The following table holds calculated values. It gives the minimum direct gap and lattice parameter a for 14 crystals of space group P3m1. The calculations used PBE in ABINIT 10.8.3. The mean atomic mass is fixed by the composition. It was not calculated.

| crystal | mean atomic mass (u) | minimum direct gap (eV) | a (Å) |
|---|---|---|---|
| Al2SbP | 51.7 | 0.24 | 4.1287 |
| Al6SbAs2P3 | 43.9 | 0.42 | 4.0168 |
| ScAl2N3 | 23.5 | 3.05 | 3.2178 |
| Al5GaAs6 | 54.5 | 1.17 | 4.0541 |
| CdSnSe2 | 97.3 | 1.36 | 4.3477 |
| LaAlO3 | 42.8 | 2.51 | 3.5349 |
| Si3SnC4 | 31.4 | 2.59 | 3.2192 |
| Al5GaSb6 | 77.9 | 0.59 | 4.4018 |
| Al5GaP6 | 32.5 | 2.10 | 3.8956 |
| Ga2AsP | 61.3 | 0.69 | 3.9676 |
| Ga5InAsP5 | 57.8 | 0.71 | 3.9756 |
| YAlO3 | 32.8 | 2.92 | 3.3236 |
| Ti2Si3C5 | 24.0 | 1.15 | 3.1808 |
| CdHgS2 | 94.3 | 0.19 | 4.2188 |

- The table shows a tendency. The lattice parameter a mostly falls as the minimum direct gap grows.
- CdSnSe2 and Al6SbAs2P3 go against this tendency. The minimum direct gap of CdSnSe2 is larger, at 1.36 eV against 0.42 eV. Yet its lattice parameter a is larger, at 4.3477 Å against 4.0168 Å.
- Take Al5GaP6 2.10 eV, Al5GaAs6 1.17 eV, Al5GaSb6 0.59 eV. These crystals differ in one element only, which moves down its group. The minimum direct gap falls every time.